Values of volume per atom, density, minimum direct gap and formation energy for 15 crystals that contain zirconium are given below. They were computed with VASP using PBE.

| crystal | structure | volume per atom (Å³) | density (g/cm³) | minimum direct gap (eV) | formation energy (eV/atom) |
|---|---|---|---|---|---|
| ZrHfGe2O6 | P4/mmm | 13.92 | 6.095 | 1.422 | -2.125 |
| ZrTiGeO6 | P3m1 | 10.06 | 5.641 | 1.649 | -2.353 |
| ZrSiSn2O8 | C2/m | 11.45 | 5.859 | 2.147 | -2.242 |
| BaZrAl2S6 | I-42m | 20.23 | 3.898 | 0.478 | -1.175 |
| Sc2ZrS2N2 | P-6m2 | 17.14 | 3.783 | 0.758 | -1.401 |
| ZrSi2Ge3 | P3m1 | 24.16 | 4.184 | 0.425 | 0.183 |
| ZrTi2GeO8 | I-4m2 | 12.05 | 4.451 | 1.705 | -2.533 |
| RbLaZrHfO6 | Cm | 14.47 | 6.772 | 3.539 | -3.242 |
| BaZrO3 | P6_3/mmc | 17.45 | 5.264 | 2.884 | -2.960 |
| Zr4SeS7 | R3m | 24.31 | 3.804 | 0.384 | -1.519 |
| ZrPbSe3 | P4mm | 31.58 | 5.630 | 1.225 | -0.853 |
| Zr3GeO8 | Amm2 | 11.39 | 5.763 | 2.569 | -2.866 |
| Zr3Sn2Pb5O15 | R3m | 14.78 | 8.033 | 2.648 | -2.064 |
| Sr2ZrHfO6 | P4/mbm | 14.05 | 6.392 | 3.877 | -3.356 |
| ZrHfPb2O6 | R3m | 14.83 | 8.735 | 3.066 | -2.547 |

In most cases, the higher the density, the larger the minimum direct gap. ZrHfGe2O6 departs from the tendency relative to BaZrO3: density 6.095 g/cm³ against 5.264 g/cm³, minimum direct gap 1.422 eV against 2.884 eV. Its minimum direct gap is thus smaller although its density is higher. Of all entries, ZrHfPb2O6 has the highest density, at 8.735 g/cm³, and Sc2ZrS2N2 the lowest, at 3.783 g/cm³. For the 3 entries that contain lead, the mean density is 7.466 g/cm³. It is 5.159 g/cm³ for all other entries.